The table lists the elastic constant C12, volume per atom and longitudinal speed of sound of 14 crystals that contain calcium, calculated with PET-MAD-S 1.6+D3(BJ) in UPET. These results do not establish that every crystal listed can be made. Some exist only as computed structures.

```
crystal,structure,C12 (GPa),volume per atom (Å³),longitudinal speed of sound (km/s)
CaMoN2,P6_3/mmc,153.61,11.1,8.45
CaPbF4,R-3m,60.67,15.3,4.52
Ca2NF,P-3m1,49.06,15.3,6.22
RbCaF3,cubic perovskite,21.76,17.4,5.14
Ba3CaH8,Pm-3m,15.53,18.4,4.37
BaSrCa2N2Cl2,R3m,31.08,21.6,5.16
BaCaNCl,R3m,31.05,22.6,4.69
CaS,rock salt,22.52,22.8,6.74
CaSe,rock salt,18.08,25.7,5.09
Ca2AgSb,Heusler,25.88,26.1,3.89
Ba3CaCl8,Pm-3m,22.76,30.4,4.00
Ba3CaBr8,Pm-3m,17.14,35.5,3.14
CsRb4Ca2As3,I4/mmm,16.45,35.8,3.40
Cs4RbCa2As3,I4/mmm,15.47,37.9,3.10
```

In most cases, the larger the volume per atom, the lower the longitudinal speed of sound. The trend does not hold for CaS and CaPbF4, among others: CaS has the larger volume per atom of the two (22.8 Å³ against 15.3 Å³) but a higher longitudinal speed of sound (6.74 km/s against 4.52 km/s). Cs4RbCa2As3 has the largest volume per atom (37.9 Å³) and CaMoN2 the smallest volume per atom (11.1 Å³).